We calculated the formation energies of 11 crystals of space group C2/m with PBE, running the calculations in VASP 6.6.1. The table gathers the results. Note the difference in origin: the mean atomic mass follows from the formula, not from the calculations.

| crystal | mean atomic mass (u) | formation energy (eV/atom) |
|---|---|---|
| LaAlSi2O7 | 30 | −3.025 |
| ScAl2Ga2N5 | 31 | −0.817 |
| ZrZnTl2S4 | 87 | −0.855 |
| Ti2NbVO8 | 31 | −2.777 |
| Pd2Rh | 105 | 0.080 |
| Zr3Hf3N4 | 87 | −1.456 |
| La2Al2Au6SiSn | 138 | −0.561 |
| Fe4Co2NiPt | 74 | −0.045 |
| Ca6Ni2Sn7 | 79 | −0.577 |
| Li5TaO5 | 27 | −2.368 |
| Ca3Mn2Zn2P4 | 44 | −0.613 |

Of all the crystals listed, Pd2Rh has the highest formation energy and LaAlSi2O7 the lowest formation energy, with 0.080 eV/atom and −3.025 eV/atom. As a rough rule, crystals with a higher mean atomic mass also tend to have a higher formation energy.

Zr3Hf3N4 and Ca3Mn2Zn2P4 run against this tendency. Zr3Hf3N4 has the higher mean atomic mass of the two (87 u and 44 u), while its formation energy is lower (−1.456 eV/atom and −0.613 eV/atom). The same kind of deviation appears for ZrZnTl2S4 and Fe4Co2NiPt. Although ZrZnTl2S4 has the higher mean atomic mass of the two (87 u versus 74 u), its formation energy is lower: −0.855 eV/atom for ZrZnTl2S4 and −0.045 eV/atom for Fe4Co2NiPt. Averaged over the 3 crystals that contain oxygen, the formation energy is −2.723 eV/atom, compared with −0.606 eV/atom for the remaining crystals. We cannot tell from these calculations whether all of the crystals can be made. Some of them exist only on paper.